Density of states near the Fermi level and density of crystals that contain zirconium

The calculations cover 10 crystals that contain zirconium. They were run with AM05 in VASP 6.6.1. The table collects the resulting density of states near the Fermi level and density.

```json
[
  {"crystal": "ZrAlGa2", "structure": "Heusler", "DOS within 0.2 eV of the Fermi level (states/eV per atom)": 0.9, "density (g/cm³)": 6.1},
  {"crystal": "ZrTiWSi6", "structure": "P2", "DOS within 0.2 eV of the Fermi level (states/eV per atom)": 0.3, "density (g/cm³)": 6.4},
  {"crystal": "Ba2ZrNbO6", "structure": "P4/mmm", "DOS within 0.2 eV of the Fermi level (states/eV per atom)": 0.2, "density (g/cm³)": 6.5},
  {"crystal": "Zr3N", "structure": "R-3c", "DOS within 0.2 eV of the Fermi level (states/eV per atom)": 0.8, "density (g/cm³)": 6.8},
  {"crystal": "Zr3TiN4", "structure": "Pm-3m", "DOS within 0.2 eV of the Fermi level (states/eV per atom)": 0.4, "density (g/cm³)": 7.0},
  {"crystal": "Zr4CN3", "structure": "Cmmm", "DOS within 0.2 eV of the Fermi level (states/eV per atom)": 0.3, "density (g/cm³)": 7.2},
  {"crystal": "Zr3HfC4", "structure": "Pm-3m", "DOS within 0.2 eV of the Fermi level (states/eV per atom)": 0.1, "density (g/cm³)": 8.3},
  {"crystal": "ZrHfN2", "structure": "P4/mmm", "DOS within 0.2 eV of the Fermi level (states/eV per atom)": 0.3, "density (g/cm³)": 10.7},
  {"crystal": "ZrTaCN", "structure": "R3m", "DOS within 0.2 eV of the Fermi level (states/eV per atom)": 0.3, "density (g/cm³)": 10.9},
  {"crystal": "ZrAgIr4", "structure": "F-43m", "DOS within 0.2 eV of the Fermi level (states/eV per atom)": 1.1, "density (g/cm³)": 16.6}
]
```

Compare the density with the density of states near the Fermi level. No clear pattern connects the two in this table. Consider the 3 crystals that contain carbon. Their density of states near the Fermi level averages 0.2 states/eV per atom. For all other crystals, the average is 0.6 states/eV per atom.